**Results for crystals that contain scandium: maximum zone-centre phonon frequency without LO shift and elastic constant C12**

We calculate the maximum zone-centre phonon frequency without LO shift and elastic constant C12 of 6 crystals that contain scandium with PET-OMAD-S, using UPET, and collect the results in the table below. The mean atomic mass does not come from the calculations. It follows from the formula.

```
crystal,structure,mean atomic mass (u),"max. phonon at Γ, no LO shift (cm⁻¹)",C12 (GPa)
ScAl,CsCl type,36,292.52,65
Sc4GaN5,I4/mmm,32,701.83,60
Sc5AlN6,P31m,28,660.90,168
Sc4GaN5,R-3m,32,660.65,106
ScSbSe3,R3m,81,264.00,24
YScN2,R3m,40,587.51,99
```

Crystals with a higher mean atomic mass mostly have a lower elastic constant C12. YScN2 departs from this tendency. Its mean atomic mass is higher than that of Sc4GaN5 (I4/mmm) (40 u against 32 u), but its elastic constant C12 is higher (99 GPa against 60 GPa).